### Density, band gap and mean nearest-neighbour distance of crystals that contain magnesium

Using PBE in Quantum ESPRESSO, we calculated the density, band gap and mean nearest-neighbour distance of 16 crystals that contain magnesium, and the results are listed below.

```json
[
  {"crystal": "Li3Mg5", "structure": "Im-3m", "density (g/cm³)": 1.41, "band gap (eV)": 0.000, "mean nearest-neighbour distance (Å)": 3.010},
  {"crystal": "KMgCl3", "structure": "cubic perovskite", "density (g/cm³)": 2.23, "band gap (eV)": 4.245, "mean nearest-neighbour distance (Å)": 2.716},
  {"crystal": "Mg3Zn3TeSe3S2", "structure": "P31m", "density (g/cm³)": 3.86, "band gap (eV)": 1.623, "mean nearest-neighbour distance (Å)": 2.464},
  {"crystal": "Mg3CdO4", "structure": "Cm", "density (g/cm³)": 3.88, "band gap (eV)": 1.801, "mean nearest-neighbour distance (Å)": 2.017},
  {"crystal": "MgZnO2", "structure": "Cmmm", "density (g/cm³)": 3.95, "band gap (eV)": 2.026, "mean nearest-neighbour distance (Å)": 1.968},
  {"crystal": "MgZn3Se2S2", "structure": "P3m1", "density (g/cm³)": 4.08, "band gap (eV)": 1.606, "mean nearest-neighbour distance (Å)": 2.411},
  {"crystal": "MgZnSe2", "structure": "P-4m2", "density (g/cm³)": 4.08, "band gap (eV)": 1.731, "mean nearest-neighbour distance (Å)": 2.519},
  {"crystal": "MgCr4O8", "structure": "F-43m", "density (g/cm³)": 4.13, "band gap (eV)": 0.000, "mean nearest-neighbour distance (Å)": 1.949},
  {"crystal": "MgSnAs2", "structure": "P3m1", "density (g/cm³)": 4.24, "band gap (eV)": 0.000, "mean nearest-neighbour distance (Å)": 2.613},
  {"crystal": "Mg2TeSe", "structure": "P-6m2", "density (g/cm³)": 4.45, "band gap (eV)": 1.163, "mean nearest-neighbour distance (Å)": 2.853},
  {"crystal": "MgTiAlInN4", "structure": "P3m1", "density (g/cm³)": 4.54, "band gap (eV)": 0.430, "mean nearest-neighbour distance (Å)": 2.016},
  {"crystal": "MgCdTe2", "structure": "Pmn2_1", "density (g/cm³)": 4.59, "band gap (eV)": 1.343, "mean nearest-neighbour distance (Å)": 2.830},
  {"crystal": "MgCd2Se3", "structure": "I-4m2", "density (g/cm³)": 4.66, "band gap (eV)": 1.053, "mean nearest-neighbour distance (Å)": 2.642},
  {"crystal": "MgHgGeSe4", "structure": "I-4", "density (g/cm³)": 5.28, "band gap (eV)": 0.785, "mean nearest-neighbour distance (Å)": 2.482},
  {"crystal": "MgHfZn3O6", "structure": "R3m", "density (g/cm³)": 6.08, "band gap (eV)": 1.742, "mean nearest-neighbour distance (Å)": 2.025},
  {"crystal": "CaMgPt3O8", "structure": "R3m", "density (g/cm³)": 7.76, "band gap (eV)": 1.412, "mean nearest-neighbour distance (Å)": 2.071}
]
```

The table spans density values from 1.41 g/cm³ for Li3Mg5 up to 7.76 g/cm³ for CaMgPt3O8. For these crystals, band gap and density do not follow each other in any clear way.

Keep in mind that a calculation like this cannot show whether each crystal can be made. Some are known only on paper.